The table covers 12 crystals that contain rhenium. Its columns give the longitudinal speed of sound and Debye temperature, as calculated with PBEsol in the unnamed plane-wave code.

```
crystal	structure	longitudinal speed of sound (km/s)	elastic Debye temperature (K)
ReTeS	F-43m	3.963	270.93
Sr2LiReO6	Fm-3m	5.295	435.98
ReGe2	C2/m	5.203	394.97
RePbF6	R-3m	3.196	163.87
LiRePb2O6	Fm-3m	4.123	301.87
Mn3Cd2Re3Ge4	Cmmm	4.920	353.39
ZrTiRe4	P6_3mc	4.990	290.33
MnCd2Re5Ge4	Cmmm	4.906	344.49
TaReMoP3	P-6	6.302	486.84
BaReF6	R-3m	3.705	258.84
TaRe2	CdI2 type	5.096	357.94
ZrTi3Re8	P3m1	5.021	294.44
```

The Debye temperature ranges from 163.87 K for RePbF6 to 486.84 K for TaReMoP3. The Debye temperature and the longitudinal speed of sound tend to rise together. A higher Debye temperature usually goes with a higher longitudinal speed of sound. The tendency does not hold for LiRePb2O6 and ZrTiRe4. The Debye temperature of LiRePb2O6 is higher: 301.87 K against 290.33 K. But its longitudinal speed of sound is lower: 4.123 km/s against 4.990 km/s.